### Crystals that contain thallium: minimum direct gaps

The values in the following table, the minimum direct gaps of 12 crystals that contain thallium, were obtained from revPBE calculations in FLEUR. The crystal structures had been relaxed beforehand with a different method, PBE. The mean atomic mass listed here follows from the formula and is not an outcome of the calculations.

\begin{tabular}{lrr}
\hline
crystal & mean atomic mass (u) & minimum direct gap (eV) \\
\hline
TlBiTe2 (R-3m) & 167.14 & 0.51 \\
LuTlTe2 (R-3m) & 158.64 & 1.58 \\
Tl3I2Br (P-6m2) & 157.81 & 2.13 \\
TlSbTe2 (R-3m) & 145.34 & 0.21 \\
TlBr (zinc blende) & 142.14 & 3.22 \\
Tl2CdGeTe4 (I-42m) & 138.03 & 0.52 \\
TiTl2CdTe4 (I-42m) & 134.93 & 1.12 \\
LuTlSeS (R3m) & 122.60 & 2.21 \\
TlCl (zinc blende) & 119.91 & 3.50 \\
LaTlSeS (R3m) & 113.58 & 2.50 \\
TlF (zinc blende) & 111.69 & 3.32 \\
YTlSeS (R3m) & 101.08 & 2.34 \\
\hline
\end{tabular}

- Among these crystals, TlSbTe2 has the smallest minimum direct gap, 0.21 eV, and TlCl the largest, 3.50 eV.
- On the whole, the mean atomic mass is lower where the minimum direct gap is larger, although the rule is not strict.
- One exception is Tl3I2Br, which has a larger minimum direct gap than Tl2CdGeTe4 (2.13 eV against 0.52 eV) but a higher mean atomic mass (157.81 u against 138.03 u).
- In TlF 3.32 eV, TlCl 3.50 eV, TlBr 3.22 eV, the steps down the group do not move the minimum direct gap consistently one way.
- Averaged over the 5 crystals that contain tellurium, the minimum direct gap comes to 0.79 eV. For the remaining crystals the mean is 2.75 eV.

The calculations treat all candidates alike, but they do not show whether each can be made, and some of these crystals are purely hypothetical.